Calculated Fermi velocity and mean nearest-neighbour distance for crystals that contain aluminium

For each of 15 crystals that contain aluminium, the following table gives the Fermi velocity and mean nearest-neighbour distance as calculated with PBE+D3(BJ) in VASP 6.6.1.

<table>
<tr><th>crystal</th><th>mean Fermi velocity (×10⁵ m/s)</th><th>mean nearest-neighbour distance (Å)</th></tr>
<tr><td>Al3Ag (P-3m1)</td><td>10.7</td><td>2.814</td></tr>
<tr><td>Al3Au (Fm-3m)</td><td>9.5</td><td>2.777</td></tr>
<tr><td>AlAuPI (R3m)</td><td>4.9</td><td>2.625</td></tr>
<tr><td>AlAs (NiAs type)</td><td>6.6</td><td>2.614</td></tr>
<tr><td>Al2Cu (I4/mmm)</td><td>11.4</td><td>2.609</td></tr>
<tr><td>Al2SbP (P-6m2)</td><td>5.7</td><td>2.467</td></tr>
<tr><td>AlAuSeO (Pmm2)</td><td>5.6</td><td>2.237</td></tr>
<tr><td>AlAsPN (P-6m2)</td><td>4.0</td><td>2.164</td></tr>
<tr><td>NaAlSeO (Pmm2)</td><td>5.3</td><td>2.140</td></tr>
<tr><td>AlAuBrN (R3m)</td><td>2.9</td><td>2.127</td></tr>
<tr><td>AlInO2 (P4/mmm)</td><td>3.3</td><td>2.069</td></tr>
<tr><td>AlCuSeO (Pmm2)</td><td>3.7</td><td>2.035</td></tr>
<tr><td>AlAuO2 (P4/mmm)</td><td>2.2</td><td>2.015</td></tr>
<tr><td>AlCuO2 (P4/mmm)</td><td>1.8</td><td>1.958</td></tr>
<tr><td>AlPN2 (P-6m2)</td><td>5.0</td><td>1.814</td></tr>
</table>

Across the table, the Fermi velocity ranges from 1.8 ×10⁵ m/s for AlCuO2 to 11.4 ×10⁵ m/s for Al2Cu. In most cases, a larger mean nearest-neighbour distance goes together with a higher Fermi velocity.

One deviation concerns AlAuBrN and AlPN2, where the mean nearest-neighbour distance is larger for AlAuBrN (2.127 Å, compared with 1.814 Å for AlPN2) but the Fermi velocity of AlAuBrN (2.9 ×10⁵ m/s) is lower than that of AlPN2 (5.0 ×10⁵ m/s). The 6 crystals that contain oxygen have a mean Fermi velocity of 3.6 ×10⁵ m/s, compared with 6.7 ×10⁵ m/s for the rest. A similar mean nearest-neighbour distance does not guarantee a similar Fermi velocity: AlAuPI and Al2Cu have 2.625 Å and 2.609 Å, respectively, but 4.9 ×10⁵ m/s and 11.4 ×10⁵ m/s.